Density, minimum direct gap and mean nearest-neighbour distance for a set of crystals of two elements

We calculate the density, minimum direct gap and mean nearest-neighbour distance of 13 crystals of two elements. We use r2SCAN+D3(BJ) and run the calculations in the unnamed code. The table below shows the results. Mean atomic mass is a property of the formula. It is not an output of the calculations.

| crystal | structure | mean atomic mass (u) | density (g/cm³) | minimum direct gap (eV) | mean nearest-neighbour distance (Å) |
|---|---|---|---|---|---|
| H3C5 | P2_1/c | 7.9 | 1.446 | 2.663 | 1.161 |
| SiO2 | C222_1 | 20.0 | 2.316 | 6.400 | 1.606 |
| Mg3N2 | R-3c | 20.2 | 2.850 | 1.910 | 2.077 |
| CuF2 | Pbca | 33.8 | 5.215 | 1.770 | 1.900 |
| GeS2 | P4_2/nmc | 45.6 | 3.413 | 1.772 | 2.235 |
| AsS2 | C2/m | 46.3 | 3.590 | 1.560 | 2.183 |
| In2O3 | R-3c | 55.5 | 7.287 | 1.884 | 2.124 |
| SbS2 | C2/m | 62.0 | 4.433 | 0.943 | 2.320 |
| GeSe2 | C222_1 | 76.9 | 4.305 | 1.605 | 2.363 |
| GeSe2 | I-42d | 76.9 | 4.722 | 2.214 | 2.366 |
| AsSe2 | C2 | 77.6 | 4.857 | 1.478 | 2.381 |
| CdBr2 | R-3m | 90.7 | 5.195 | 3.622 | 2.784 |
| Bi2Te3 | R-3m | 160.2 | 7.582 | 0.700 | 3.095 |

H3C5 shows the lowest density, 1.446 g/cm³. Bi2Te3 shows the highest, 7.582 g/cm³. Crystals with a higher density mostly have a higher mean atomic mass as well. An exception is CuF2 against GeSe2 (C222_1). Its density is higher (5.215 g/cm³ against 4.305 g/cm³), yet its mean atomic mass is lower (33.8 u against 76.9 u). Why is GeSe2 (C222_1) less dense than CuF2 when its atoms are heavier? The volume per atom of GeSe2 (C222_1) is 29.6 Å³, while that of CuF2 is 10.8 Å³. Since density is mass divided by volume per atom, this larger volume outweighs the larger mass.